# Computed transverse speed of sound, elastic constant C12 and basal-plane thermal expansion coefficient at 300 K across a set of crystals of space group P6_3/mmc

All values of transverse speed of sound, elastic constant C12 and basal-plane thermal expansion coefficient at 300 K in this table come from PET-OMAD-S calculations performed with UPET 0.3.1 on 14 crystals of space group P6_3/mmc.

| crystal | transverse speed of sound (km/s) | C12 (GPa) | basal-plane thermal expansion coefficient at 300 K (×10⁻⁶/K) |
|---|---|---|---|
| RbAuTe | 1.5 | 42.4 | 10.0 |
| KZnSb | 2.2 | 25.7 | 7.0 |
| KNbO2 | 4.0 | 105.1 | 8.1 |
| AlInO3 | 4.0 | 151.7 | 6.4 |
| KNbS2 | 3.1 | 60.7 | 14.6 |
| SrAgP | 2.7 | 47.9 | 11.4 |
| Ti3Ga | 3.2 | 122.8 | 2.6 |
| Ag | 2.0 | 83.2 | 21.4 |
| Li3P | 4.8 | 21.9 | 25.9 |
| GaInO3 | 3.4 | 147.0 | 7.4 |
| K3Bi | 1.4 | 8.5 | 42.2 |
| SrAuSb | 1.9 | 55.2 | 13.6 |
| Na3As | 2.4 | 17.5 | 41.6 |
| InAuO2 | 2.0 | 77.8 | 6.6 |

There is a general tendency for the basal-plane thermal expansion coefficient at 300 K to be smaller where the elastic constant C12 is higher. One deviation concerns Ag and KZnSb, where the elastic constant C12 is higher for Ag (83.2 GPa, compared with 25.7 GPa for KZnSb) but the basal-plane thermal expansion coefficient at 300 K of Ag (21.4 ×10⁻⁶/K) is larger than that of KZnSb (7.0 ×10⁻⁶/K). A mean elastic constant C12 of 120.4 GPa is found for the 4 entries that contain oxygen, while the remaining entries give 48.6 GPa.